This table gives calculated values of the formation energy, volume per atom and density for 13 crystals of three elements. The calculations used LDA as implemented in CP2K. The mean atomic mass requires no calculation beyond the formula, so it is not a computed result.

\begin{tabular}{lrrrrr}
\hline
crystal & structure & formation energy (eV/atom) & volume per atom (Å³) & density (g/cm³) & mean atomic mass (u) \\
\hline
In4Se3S3 & P2/m & -0.5736 & 23.4 & 5.634 & 79.24 \\
Ge2Pb3Te5 & R-3m & -0.2329 & 29.3 & 7.949 & 140.49 \\
Ga4Sb3P & Pmm2 & -0.1853 & 25.6 & 5.482 & 84.39 \\
Sc2TeSe2 & I-4m2 & -1.3505 & 27.2 & 4.592 & 75.09 \\
Ga4SbAs3 & P3m1 & -0.2478 & 23.6 & 5.503 & 78.18 \\
InTlSb4 & P6/mmm & 0.0878 & 27.0 & 8.251 & 134.37 \\
Si3Ge3N8 & P-6 & -0.9776 & 11.0 & 4.455 & 29.59 \\
Zr2Al3C4 & P6\_3/mmc & -0.5319 & 11.5 & 5.005 & 34.60 \\
MnNiSb & half-Heusler & -0.1213 & 16.0 & 8.130 & 78.46 \\
Bi4Te3Se3 & Cm & -0.1847 & 29.7 & 8.131 & 145.56 \\
Si7Ge4C & Cm & 0.1891 & 18.4 & 3.761 & 41.59 \\
GaInN2 & R3m & -0.4246 & 13.2 & 6.675 & 53.14 \\
Ga3InAs4 & P3m1 & -0.2675 & 23.5 & 5.500 & 77.96 \\
\hline
\end{tabular}

The volume per atom generally follows the mean atomic mass. A higher mean atomic mass usually comes with a larger volume per atom, though not in every case. The trend does not hold everywhere. Compared with Sc2TeSe2, In4Se3S3 has a higher mean atomic mass (79.24 u against 75.09 u), but its volume per atom is smaller (23.4 Å³ against 27.2 Å³). The same holds for MnNiSb and Ga3InAs4: although MnNiSb has a higher mean atomic mass, 78.46 u compared with 77.96 u, its volume per atom (16.0 Å³) is smaller than that of Ga3InAs4 (23.5 Å³). The volume per atom ranges from 11.0 Å³ for Si3Ge3N8 to 29.7 Å³ for Bi4Te3Se3. On average, the volume per atom is 28.7 Å³ for the 3 crystals that contain tellurium and 19.3 Å³ for the rest.